The table below gives the electron affinity, minimum direct gap and ionisation energy for 9 films that contain indium. All values were obtained from WC calculations carried out in SIESTA. All calculations were performed on structures that had previously been relaxed with r2SCAN.

| crystal | crystal structure | film | electron affinity (eV) | minimum direct gap (eV) | ionisation energy (eV) |
|---|---|---|---|---|---|
| AlInO3(11-20) | R3c | 5.2 Å | 4.759 | 1.643 | 6.4 |
| AlIn2SbAs2(100) | Imm2 | 4.3 Å | 3.635 | 1.433 | 5.1 |
| In5As4P(11-20) | R3m | 8.6 Å | 3.933 | 1.018 | 5.0 |
| In5Sb2AsP2(11-20) | R3m | 8.7 Å | 3.838 | 0.961 | 4.8 |
| GaIn4As5(100) | I-4 | 9.5 Å | 3.689 | 0.902 | 4.5 |
| In3SbAsP(010) | Cm | 6.6 Å | 4.373 | 0.844 | 4.8 |
| Sc4InN5(110) | I4/mmm | 9.0 Å | 2.817 | 0.820 | 3.6 |
| ZnIn4P4S(11-20) | R3m | 6.2 Å | 4.520 | 0.732 | 5.2 |
| Al3GaIn2As3P3(010) | Cm | 6.1 Å | 4.607 | 0.596 | 5.2 |

- For the majority of entries, a crystal whose ionisation energy is higher than that of another also has a larger electron affinity.
- For AlIn2SbAs2(100) and In3SbAsP(010) the trend is reversed: AlIn2SbAs2(100) has the higher ionisation energy of the two (5.1 eV against 4.8 eV), while its electron affinity is smaller (3.635 eV against 4.373 eV).
- The 3 crystals that contain aluminium have a mean ionisation energy of 5.6 eV, compared with 4.7 eV for the remaining crystals.
- The ionisation energy of AlIn2SbAs2(100) (5.1 eV) is close to that of Al3GaIn2As3P3(010) (5.2 eV), while the electron affinity of AlIn2SbAs2(100) (3.635 eV) departs clearly from that of Al3GaIn2As3P3(010) (4.607 eV).